## Table of band gap, ionisation energy and electron affinity across films that contain copper

The following table gives calculated band gap, ionisation energy and electron affinity for 12 films that contain copper. The calculations used r2SCAN and were carried out in the unnamed code. The structures used here were first relaxed with PBEsol. The tabulated values were then calculated on those fixed structures.

| crystal | crystal structure | film | band gap (eV) | ionisation energy (eV) | electron affinity (eV) |
|---|---|---|---|---|---|
| Hf2CoCuGe2(11-20) | R3m | 4.1 Å | 0.211 | 4.05 | 3.8 |
| CuBiTeO(100) | P4/nmm | 8.0 Å | 0.243 | 3.86 | 3.6 |
| CuBiS2(100) | Pnma | 15.4 Å | 0.355 | 4.53 | 4.2 |
| Zn2CuPbO4(110) | – | 8 Å, Pb at the surface | 0.370 | 4.79 | 4.4 |
| AlIn2Cu3O6(010) | C2/m | 9.5 Å | 0.495 | 4.09 | 3.6 |
| RbCuBr3(010) | Pbcn | 12.2 Å | 0.564 | 5.35 | 4.8 |
| Cu2O(111) | Pn-3m | 9.8 Å | 0.761 | 4.83 | 4.1 |
| In2CuAgS4(100) | I-4 | 8.4 Å | 1.006 | 5.18 | 4.2 |
| Zn2CuGeO4(110) | – | 8 Å, Ge at the surface | 1.036 | 5.61 | 4.6 |
| GaCuSe2(110) | I-42d | 9.8 Å | 1.361 | 5.31 | 3.9 |
| TiCdCu2S4(100) | I-42m | 5.4 Å | 1.500 | 6.12 | 4.6 |
| InCuSe2(11-20) | R3m | 4.1 Å | 1.532 | 5.41 | 3.9 |

Sorting by electron affinity and by ionisation energy gives broadly similar orders, since crystals with a larger electron affinity tend to have a higher ionisation energy. Zn2CuPbO4(110) and InCuSe2(11-20) go against this tendency. The electron affinity of Zn2CuPbO4(110) (4.4 eV) is larger than that of InCuSe2(11-20) (3.9 eV), yet its ionisation energy (4.79 eV) is lower than the ionisation energy of InCuSe2(11-20) (5.41 eV).